## Calculated net spin moment per atom, formation energy and volume per atom of crystals of three elements

Listed below are 6 crystals of three elements with their net spin moment per atom, formation energy and volume per atom. All values were calculated with PBE, using VASP.

```
crystal,structure,net moment per atom (μB),formation energy (eV/atom),volume per atom (Å³)
Ba2AlCo2,C2,0.00,0.17,25.4
Rb2Mn5Sb4,Cmcm,0.00,-0.03,26.1
Ni3W2B5,Imm2,0.00,-0.19,9.8
Fe4Si4Ge,P2_1/m,0.30,-0.25,12.7
Nb2GaNi3,P6_3/mmc,0.00,-0.30,13.6
CaOsS3,cubic perovskite,0.35,-0.33,21.0
```

Crystals with a larger net spin moment per atom mostly have a lower formation energy. Fe4Si4Ge goes against this. Its net spin moment per atom is larger than that of Nb2GaNi3 (0.30 μB against 0.00 μB), yet its formation energy is higher (-0.25 eV/atom against -0.30 eV/atom).